## Values of mean nearest-neighbour distance and minimum optical phonon frequency for a set of crystals that contain aluminium

This table lists the mean nearest-neighbour distance and minimum optical phonon frequency of 8 crystals that contain aluminium. All values were calculated with PET-OMAD-S in UPET.

| crystal | mean nearest-neighbour distance (Å) | min. optical phonon at Γ (cm⁻¹) |
|---|---|---|
| ScAlIn2N4 (P4mm) | 2.1130 | -155.0 |
| Zr2AlRh4Pb (R-3m) | 2.6355 | 66.1 |
| Al3InSb4 (R3m) | 2.6803 | 32.1 |
| ZnAl4 (Ccce) | 2.5333 | 32.3 |
| Al2Ga2SbN3 (Cm) | 1.9760 | 91.5 |
| AlWN2 (P-6m2) | 2.1151 | -131.4 |
| TiTaAl5W (P4/mmm) | 2.7365 | 117.3 |
| InAlN2 (I-42d) | 1.9663 | 134.6 |

In this table, knowing the mean nearest-neighbour distance of a crystal tells you little about its minimum optical phonon frequency. The two are not clearly linked. In this set, InAlN2 has the highest minimum optical phonon frequency: 134.6 cm⁻¹. ScAlIn2N4 lies at the other end, with -155.0 cm⁻¹.

Read the minus signs in this table with care. Each negative phonon frequency marks an imaginary frequency. So the structure, in this form, is not stable.